## Calculated minimum direct gap, electron affinity and ionisation energy of sheets that contain oxygen

The table lists the minimum direct gap, electron affinity and ionisation energy of 10 sheets that contain oxygen. The values were calculated with LDA in VASP. The calculations used structures relaxed beforehand with PBE+D3(BJ).

```
crystal           form  minimum direct gap (eV)  electron affinity (eV)  ionisation energy (eV)
SnO           4 layers                      1.7                    4.21                   4.488
V2O5          2 layers                      2.0                    7.24                   9.095
InBrO         2 layers                      2.1                    5.29                   7.335
Hg2GeO4       2 layers                      2.6                    4.80                   7.133
PbO       single layer                      2.8                    2.47                   5.064
CdBiClO2  single layer                      3.1                    4.08                   7.139
ZrMo2O8       2 layers                      3.3                    5.94                   9.115
BiClO     single layer                      3.4                    5.02                   7.676
As2O3         2 layers                      4.0                    2.44                   6.284
LiPH2O2   single layer                      5.2                    1.16                   6.372
```

Crystals with a higher ionisation energy mostly have a larger electron affinity as well. The tendency does not hold for LiPH2O2 and SnO. The ionisation energy of LiPH2O2 is higher: 6.372 eV against 4.488 eV. But its electron affinity is smaller: 1.16 eV against 4.21 eV. The smallest electron affinity is found for LiPH2O2, with 1.16 eV. The largest is found for V2O5, with 7.24 eV.